### Density and lattice parameter a for a set of crystals of space group I4_1md

Table contents: density and lattice parameter a of 9 crystals of space group I4_1md, from rigid-ion Morse calculations performed with LAMMPS. The mean atomic masses listed are formula-based values, not calculation results.

```
crystal  mean atomic mass (u)  density (g/cm³)   a (Å)
ZrSnO4                   45.7             6.11  6.8117
SnSiO4                   35.1             5.72  6.4289
ZrTiO4                   33.8             4.80  6.7017
SiGeO4                   27.5             5.12  6.1619
ZrSiO4                   30.6             4.73  6.5370
TiGeO4                   30.7             5.14  6.3631
GeSnO4                   42.6             6.61  6.5090
TiSiO4                   23.3             4.11  6.2746
TiSnO4                   38.4             5.68  6.6064
```

The lattice parameter a of ZrSnO4, 6.8117 Å, is the maximum of the set. The minimum, 6.1619 Å, belongs to SiGeO4. Crystals with a larger lattice parameter a tend to have a higher mean atomic mass. ZrTiO4 deviates from this trend: its lattice parameter a (6.7017 Å) exceeds that of GeSnO4 (6.5090 Å), yet its mean atomic mass (33.8 u) is lower than that of GeSnO4 (42.6 u). Along the series TiSiO4 6.2746 Å, TiGeO4 6.3631 Å, TiSnO4 6.6064 Å, the lattice parameter a increases at each step down the group.